### Birefringence and transverse speed of sound for a set of crystals that contain scandium

I ran PBE calculations in the unnamed code for 8 crystals that contain scandium. The table gives the resulting birefringence and transverse speed of sound for each of them.

```
crystal    structure  birefringence, extraordinary less ordinary index  transverse speed of sound (km/s)
ScInN2         Fd-3m                                             0.000                             3.963
ScAlN2          R-3m                                            -0.024                             5.961
YSc2F9         P-3m1                                             0.000                             3.660
ScGa2N3       P6_3mc                                            -0.022                             3.730
Y2Sc3GaN6         R3                                             0.148                             3.353
CuScO2      P6_3/mmc                                            -0.156                             3.228
ScInN2          R-3m                                            -0.065                             3.969
Sc3GaO6          R-3                                            -0.112                             4.195
```

The birefringence and transverse speed of sound columns show no clear relation to each other. The transverse speed of sound ranges from 3.228 km/s for CuScO2 up to 5.961 km/s for ScAlN2.